### Point defects in crystals that contain oxygen: gap between filled and empty levels and substitution energy

For 12 point defects in crystals that contain oxygen, gap between filled and empty levels and substitution energy were calculated with PBEsol using the unnamed plane-wave code and are tabulated below.

| crystal | crystal structure | defect | gap between filled and empty levels (eV) | substitution energy (eV) |
|---|---|---|---|---|
| SiO2 | P3_221 | Fe-doped, cell of 27 atoms | 0.749 | 6.48 |
| NbVO5 | Cm | Sn-doped, cell of 28 atoms | 0.000 | 5.92 |
| BaTiO3 | Pmm2 | N-doped, +0.8% biaxial strain in the (100) plane, cell of 40 atoms | 0.279 | 5.16 |
| Ca2SnO4 | Pbam | H-doped, cell of 56 atoms | 0.000 | 5.07 |
| Na3InP2O8 | C2/m | N-doped, cell of 42 atoms | 0.676 | 4.98 |
| TiO2 | P6_222 | Al-doped, cell of 27 atoms | 0.000 | 3.28 |
| Ba3V2O8 | R-3m | Hf-doped, cell of 26 atoms | 0.148 | 2.02 |
| Ag3SeNO3 | R3c | I-doped, cell of 32 atoms | 0.000 | 2.00 |
| LiTaO3 | R3c | Na-doped, cell of 40 atoms | 3.667 | 0.73 |
| CuScO2 | P6_3/mmc | Y-doped, cell of 32 atoms | 2.275 | 0.33 |
| La2Ti2O7 | Cmc2_1 | Y-doped, cell of 44 atoms | 2.886 | -0.21 |
| PbTiO3 | P4mm | Hf-doped, cell of 40 atoms | 0.000 | -2.58 |

Of all entries, Fe-doped SiO2 has the highest substitution energy and Hf-doped PbTiO3 the lowest substitution energy, at 6.48 eV and -2.58 eV. Across the table, substitution energy and gap between filled and empty levels vary without a clear relation. Defect energies are for neutral defects, with atoms exchanged with the pure elements.